Minimum direct gaps of crystals that contain indium

The table collects HSE06@PBE results from GPAW for the minimum direct gaps of 15 crystals that contain indium. Before these calculations, the crystal structures are relaxed with PBEsol. The mean atomic mass follows from the formula alone and is not a result of the calculations.

| crystal | structure | mean atomic mass (u) | minimum direct gap (eV) |
|---|---|---|---|
| In2AsP | F-43m | 83.9 | 0.80 |
| Ga2In2As3P | Pm | 78.1 | 0.81 |
| In2BN3 | P6_3mc | 47.1 | 1.38 |
| In2Te3 | P6_1 | 122.5 | 1.49 |
| GaInS3 | R32 | 56.1 | 1.54 |
| LiInAsCl | R3m | 58.0 | 1.61 |
| Al2GaIn3As3P3 | Cm | 65.5 | 1.76 |
| Al2InAs3 | C222 | 65.6 | 1.82 |
| InAlN2 | R3m | 42.5 | 1.91 |
| YInN2 | P-3m1 | 57.9 | 1.96 |
| In2O3 | C2/m | 55.5 | 2.49 |
| Ba2InSbO6 | R-3 | 60.7 | 2.56 |
| MgIn2O4 | Imma | 45.4 | 2.91 |
| InAlN2 | P4/mmm | 42.5 | 3.59 |
| InF3 | R-3c | 43.0 | 6.30 |

In most cases, the crystal with the higher mean atomic mass has the smaller minimum direct gap. The tendency does not hold for Al2InAs3 and In2BN3. With a mean atomic mass of 65.6 u, Al2InAs3 exceeds In2BN3 (47.1 u) in this respect, but its minimum direct gap of 1.82 eV is larger than that of In2BN3, which is 1.38 eV. Although the mean atomic mass of InAlN2 (R3m) (42.5 u) is close to that of InF3 (43.0 u), the two differ clearly in minimum direct gap, with 1.91 eV and 6.30 eV. Separating the 3 crystals that contain phosphorus from the rest gives mean values of minimum direct gap of 1.12 eV and 2.46 eV, respectively.